Calculation of Fermi velocity and density of states near the Fermi level for crystals that contain carbon

The table lists the Fermi velocity and density of states near the Fermi level of 11 crystals that contain carbon, as calculated with PBEsol in SIESTA. Before the values were calculated, the structures were relaxed with r2SCAN. Unlike the other columns, the mean atomic mass follows directly from the formula. No conclusion can be drawn from such calculations as to whether each of these crystals can be made, and some have been described only on paper.

```
crystal  structure  mean Fermi velocity (×10⁵ m/s)  mean atomic mass (u)  DOS within 0.2 eV of the Fermi level (states/eV per atom)
YC2         I4/mmm                             9.4                  37.6                                                      0.254
TiNbC2        R-3m                             6.1                  41.2                                                      0.317
HfVCN          R3m                             4.0                  63.9                                                      0.452
YNiC2         Amm2                             3.5                  42.9                                                      0.338
HfMoSiC        R3m                             3.4                  78.6                                                      0.363
Nb2CN         Imm2                             3.4                  53.0                                                      0.518
TiMoSiC        R3m                             3.4                  46.0                                                      0.774
HfMoCN        P3m1                             3.2                  75.1                                                      0.677
LaBC          I4mm                             2.7                  53.9                                                      0.548
TiRuCN         R3m                             2.5                  43.7                                                      0.640
TiCrSiC        R3m                             2.3                  35.0                                                      0.944
```

A tendency is seen for the Fermi velocity to fall as the density of states near the Fermi level rises: a higher density of states near the Fermi level mostly goes with a lower Fermi velocity. Against the trend, a higher density of states near the Fermi level is found for TiMoSiC than for LaBC (0.774 states/eV per atom and 0.548 states/eV per atom), whereas the Fermi velocity of TiMoSiC is higher: 3.4 ×10⁵ m/s, compared with 2.7 ×10⁵ m/s. For YC2 a Fermi velocity of 9.4 ×10⁵ m/s was obtained, the highest in the set, and for TiCrSiC one of 2.3 ×10⁵ m/s, the lowest.